**Values of c-axis phonon-limited resistivity at 300 K, elastic constant C12 and maximum zone-centre phonon frequency without LO shift in crystals of three elements**

We computed the c-axis phonon-limited resistivity at 300 K, elastic constant C12 and maximum zone-centre phonon frequency without LO shift of 9 crystals of three elements at the PBEsol level in the unnamed code, and the table gathers the values.

| crystal | structure | c-axis phonon-limited resistivity at 300 K (μΩ cm) | C12 (GPa) | max. phonon at Γ, no LO shift (cm⁻¹) |
|---|---|---|---|---|
| Nb5C2N3 | P-6m2 | 118.3 | 207.07 | 679.25 |
| Al2Ru3Mo3 | R32 | 48.6 | 180.56 | 342.19 |
| BaGa3Cu | I4mm | 30.6 | 24.17 | 176.33 |
| VW2N3 | P-6m2 | 19.9 | 182.41 | 573.28 |
| Zr4CN3 | I4/mmm | 19.2 | 112.20 | 574.81 |
| Zr2Hf2O | P4/mmm | 18.2 | 110.37 | 465.86 |
| TaNb5N6 | P-6m2 | 17.6 | 222.82 | 666.42 |
| TaWC | P3m1 | 9.0 | 147.55 | 681.57 |
| GaAg2Au | P-6m2 | 6.5 | 104.14 | 192.26 |

On the whole, the maximum zone-centre phonon frequency without LO shift rises with the elastic constant C12. Compare Al2Ru3Mo3 and Zr4CN3. Al2Ru3Mo3 has the higher elastic constant C12, 180.56 GPa against 112.20 GPa, yet the maximum zone-centre phonon frequency without LO shift of Al2Ru3Mo3, at 342.19 cm⁻¹, is lower than the 574.81 cm⁻¹ of Zr4CN3.

The tendency also fails for VW2N3 compared with TaWC. The elastic constant C12 of VW2N3 is higher (182.41 GPa against 147.55 GPa), and yet its maximum zone-centre phonon frequency without LO shift is lower than that of TaWC (573.28 cm⁻¹ against 681.57 cm⁻¹). TaNb5N6 has the highest elastic constant C12 in the table, at 222.82 GPa, and BaGa3Cu has the lowest elastic constant C12, at 24.17 GPa. Averaged over the 4 crystals that contain nitrogen, the elastic constant C12 is 181.12 GPa. For the remaining crystals it is 113.36 GPa.